Here we collect formation energy and density of 9 crystals that contain germanium, each value calculated with PBE using the unnamed code.

```
crystal      structure  formation energy (eV/atom)  density (g/cm³)
Si2Ge            I-4m2                        0.02            3.328
SiGe              Pmma                        0.02            3.800
SiGe2Sn            R3m                        0.09            4.694
CuPdSi3Ge          R3m                        0.00            5.537
ZrGeO4          P4/mmm                       -2.04            6.042
IrRu7Si6Ge2         Pm                       -0.49            8.970
NiRuGe2           P2_1                       -0.26            9.168
Pt8Si5Ge3           Pm                       -0.59           12.475
PtIr3Si2Ge2       Amm2                       -0.32           13.668
```

The formation energy and the density tend to move in opposite directions: a higher formation energy usually comes with a lower density. Not every pair follows the pattern. For PtIr3Si2Ge2 and ZrGeO4, the formation energies are -0.32 eV/atom and -2.04 eV/atom, so PtIr3Si2Ge2 has the higher formation energy, yet the densities are 13.668 g/cm³ and 6.042 g/cm³, and the density of PtIr3Si2Ge2 is the higher one. PtIr3Si2Ge2 has the highest density in the table, at 13.668 g/cm³, and Si2Ge the lowest, at 3.328 g/cm³.